Calculated formation energy and net spin moment per atom outside the frozen 4f shells of crystals that contain arsenic

Below are calculated values for 7 crystals that contain arsenic. The table gives the formation energy and net spin moment per atom outside the frozen 4f shells, computed with PBE in VASP. The mean atomic mass is not a result of the calculations. It follows from the formula.

| crystal | formation energy (eV/atom) | mean atomic mass (u) | net moment per atom, without frozen 4f (μB) |
|---|---|---|---|
| Dy3Fe20As6 (Fm-3m) | -0.044 | 71 | 1.4 |
| ErFe2Co6As5 (Pmmn) | -0.333 | 72 | 0.4 |
| Dy2Co2Pt6As (Amm2) | -0.656 | 153 | 0.3 |
| Pr2CrSbAs (P6_3/mmc) | -0.767 | 106 | 0.9 |
| La3TbV8As8 (P4/mmm) | -0.792 | 79 | 0.0 |
| PrNi2As2 (P4/nmm) | -0.827 | 82 | 0.0 |
| Pr2Ho2Co2As5 (P-3m1) | -1.089 | 100 | 0.0 |

Crystals with a higher formation energy mostly have a larger net spin moment per atom outside the frozen 4f shells as well. ErFe2Co6As5 and Pr2CrSbAs break the tendency. With -0.333 eV/atom, ErFe2Co6As5 has a higher formation energy than Pr2CrSbAs, which has -0.767 eV/atom. Yet the net spin moment per atom outside the frozen 4f shells of ErFe2Co6As5, 0.4 μB, is smaller than that of Pr2CrSbAs, 0.9 μB.